Point defects in crystals that contain phosphorus, substitution energy and maximum gap near the Fermi level

Listed below are substitution energy and maximum gap near the Fermi level of 10 point defects in crystals that contain phosphorus. All values were calculated with PBE using CP2K.

```
crystal	crystal structure	defect	substitution energy (eV)	max. gap near the Fermi level (eV)
NaSnP	Cmc2_1	S-doped, +1% biaxial strain in the (10-10) plane, cell of 24 atoms	-0.5	0.304
Al2In3As3P2	R3m	Cd-doped, cell of 30 atoms	0.7	0.377
B4PN3	Cm	Si-doped, cell of 32 atoms	4.7	0.810
CuP2	P2_1/c	Zn-doped, cell of 24 atoms	0.8	0.834
B6PN5	Cm	S-doped, cell of 36 atoms	5.5	0.895
GaAlP2	P-4m2	Ge-doped, cell of 32 atoms	2.2	1.458
K2PH4N	Pm	Rb-doped, cell of 32 atoms	0.0	1.951
GaPO4	I-4	As-doped, cell of 30 atoms	4.2	4.049
LiPF6	R-3	As-doped, +3% biaxial strain in the (0001) plane, cell of 32 atoms	3.3	4.894
LuPO4	I4_1/amd	Y-doped, cell of 36 atoms	-0.2	5.746
```

At the ends of the maximum gap near the Fermi level range stand S-doped NaSnP, with 0.304 eV, and Y-doped LuPO4, with 5.746 eV. Knowing the substitution energy of a crystal here says little about its maximum gap near the Fermi level.

Neutral defects only. Their energies are for atoms exchanged with the pure elements.